A table of minimum optical phonon frequency and mean nearest-neighbour distance for crystals that contain cadmium

In this example we computed the minimum optical phonon frequency and mean nearest-neighbour distance of 7 crystals that contain cadmium. Every calculation used MACE-MPA-0 and was run in MACE.

| crystal | structure | min. optical phonon at Γ (cm⁻¹) | mean nearest-neighbour distance (Å) |
|---|---|---|---|
| Ti2MnCdO6 | R3 | 126.85 | 1.95 |
| CaCd2As2 | P-3m1 | 60.73 | 2.81 |
| La2CdSi | Amm2 | 55.20 | 3.01 |
| Cd4SnS5 | R-3m | 42.64 | 2.77 |
| GaCd2CuSe4 | Cm | 35.69 | 2.51 |
| Cd3Hg3SeS5 | P3m1 | 16.73 | 2.59 |
| InCd2O | Cmcm | 10.56 | 2.55 |

The highest minimum optical phonon frequency in the table belonged to Ti2MnCdO6, with 126.85 cm⁻¹, and the lowest to InCd2O, with 10.56 cm⁻¹. In this set of crystals, the minimum optical phonon frequency told us little about the mean nearest-neighbour distance. We saw no clear pattern between them.